# Films with (110) faces, minimum direct gap, ionisation energy and electron affinity

I ran PBE+D3(BJ) calculations in Quantum ESPRESSO for 9 films with (110) faces, and the table collects their minimum direct gap, ionisation energy and electron affinity. The crystal structures were relaxed with r2SCAN before these calculations.

| crystal | crystal structure | film | minimum direct gap (eV) | ionisation energy (eV) | electron affinity (eV) |
|---|---|---|---|---|---|
| ZnF2(110) | rutile | 13.6 Å | 3.174 | 8.2 | 5.01 |
| CdHgS2(110) | Pmn2_1 | 14.6 Å | 0.890 | 5.7 | 4.81 |
| Al7As5P2(110) | – | 14 Å, P at the surface | 1.367 | 5.3 | 4.50 |
| AlAs(110) | – | 14 Å, As at the surface | 1.415 | 5.3 | 4.41 |
| Al7Sb2As5(110) | – | 14 Å, Sb at the surface | 1.000 | 4.7 | 4.35 |
| GaAs(110) | zinc blende | 18.4 Å | 0.851 | 4.9 | 4.02 |
| NaNO2(110) | Imm2 | 14.8 Å | 2.417 | 5.7 | 3.31 |
| AlN(110) | zinc blende | 6.2 Å | 2.726 | 5.7 | 3.15 |
| LiF(110) | rock salt | 10.1 Å | 6.048 | 7.1 | 1.09 |

Of all entries, ZnF2(110) has the highest ionisation energy, at 8.2 eV, and Al7Sb2As5(110) has the lowest, at 4.7 eV. On the whole, minimum direct gap rises with ionisation energy in this table, with some exceptions. CdHgS2(110) does not fit the trend. Compared with AlAs(110), its ionisation energy is higher (5.7 eV against 5.3 eV), while its minimum direct gap is smaller (0.890 eV against 1.415 eV).